Calculated density of states near the Fermi level and mean nearest-neighbour distance for crystals that contain selenium

The table lists the density of states near the Fermi level and mean nearest-neighbour distance of 8 crystals that contain selenium, calculated with LDA in CP2K. One column is not a calculated result: the mean atomic mass, which is fixed by the formula.

```
crystal    structure  mean atomic mass (u)  DOS within 0.2 eV of the Fermi level (states/eV per atom)  mean nearest-neighbour distance (Å)
TiMoSeS         P3m1                    64                                                       0.66                                2.438
In4Se3S        Pm-3m                    91                                                       0.50                                2.858
InSe       rock salt                    97                                                       0.46                                2.881
ZnSe       rock salt                    72                                                       0.36                                2.616
Cd4Se3S       P4/mmm                    90                                                       0.28                                2.733
InSbTe2Se       C2/m                   114                                                       0.27                                2.905
Al4Te3Se3       P2/m                    73                                                       0.18                                2.557
Cd4P2Se        P-6m2                    84                                                       0.06                                2.485
```

InSbTe2Se has the largest mean nearest-neighbour distance in the table, 2.905 Å, and TiMoSeS the smallest, 2.438 Å. In most cases, a crystal with a larger mean nearest-neighbour distance also has a higher mean atomic mass. ZnSe goes against this tendency. Its mean nearest-neighbour distance is larger than that of Cd4P2Se (2.616 Å against 2.485 Å), yet its mean atomic mass, 72 u, is lower than the 84 u of Cd4P2Se.